**Calculated values for crystals of three elements, density of states near the Fermi level, volume per atom and density**

Using r2SCAN in the unnamed plane-wave code, we computed the density of states near the Fermi level, volume per atom and density of 6 crystals of three elements. The table summarizes what came out.

```
crystal	structure	DOS within 0.2 eV of the Fermi level (states/eV per atom)	volume per atom (Å³)	density (g/cm³)
CuHgAs	P4/nmm	0.323	18.5	10.144
Cr3Co3Ir2	P-6m2	1.019	11.5	12.896
LuRu3C	Pm-3m	0.558	13.8	11.759
CuIrMo2	P4mm	1.170	14.4	12.918
Pt6RhIr	P-6m2	1.748	15.1	20.211
VCrAs2	Pmc2_1	0.753	14.5	7.228
```

The volume per atom and the density of these crystals do not follow each other in any clear way. The rule to keep in mind: density = mean atomic mass / volume per atom. Take the mass in u and the volume in Å³, then multiply by 1.6605 to obtain g/cm³.